## Density and band gap of crystals that contain scandium

We calculated the density and band gap of 12 crystals that contain scandium with PBEsol, using VASP. The table collects the results.

```
crystal,structure,density (g/cm³),band gap (eV)
ScTaGa2Pd2,Pmc2_1,10.0,0.000
ScGa2,cubic Laves,6.0,0.000
YScN2,Fd-3m,5.3,0.000
CaYScTe2Se2,P2/m,4.9,0.471
YSc2Ga3N6,P3m1,6.0,0.694
Sc3GaIn4N8,P3m1,5.6,0.847
Y4ScInN6,P-6m2,5.2,0.866
ScAlIn2N4,P2/m,6.6,0.927
Sc2AlN3,R3,3.6,1.282
ScN,zinc blende,3.4,2.349
ScTaO4,Pc,7.5,2.941
YScNb2O8,I-4,5.4,3.480
```

Sorting by density does not bring the band gap into any clear order. If we group by whether the crystals contain gallium, the 4 that do average 6.9 g/cm³ in density, and the others 5.2 g/cm³.